Table of mean nearest-neighbour distances for crystals of space group Pmm2

For 9 crystals of space group Pmm2, the table gives the mean nearest-neighbour distances as calculated with r2SCAN in VASP. The column of mean atomic mass is derived from the formula rather than calculated.

```
crystal     mean atomic mass (u)  mean nearest-neighbour distance (Å)
SnPbTe2                   145.28                                3.108
Sc2HfNbAg4                 99.10                                2.898
AlCd2AgSe4                 84.44                                2.484
GaInAsP                    72.61                                2.457
Sr2AlGaGe2                 69.53                                2.784
WMo3C4                     64.97                                2.193
NiPdSi2                    55.32                                2.354
Ni4Si3Ge                   48.96                                2.327
CsRb3Na2O6                 44.27                                2.087
```

As a tendency, crystals whose mean nearest-neighbour distance is larger also have a higher mean atomic mass. An exception is Sr2AlGaGe2: its mean nearest-neighbour distance is larger than that of AlCd2AgSe4 (2.784 Å against 2.484 Å), yet its mean atomic mass is lower (69.53 u against 84.44 u). The mean nearest-neighbour distance ranges from 2.087 Å for CsRb3Na2O6 to 3.108 Å for SnPbTe2.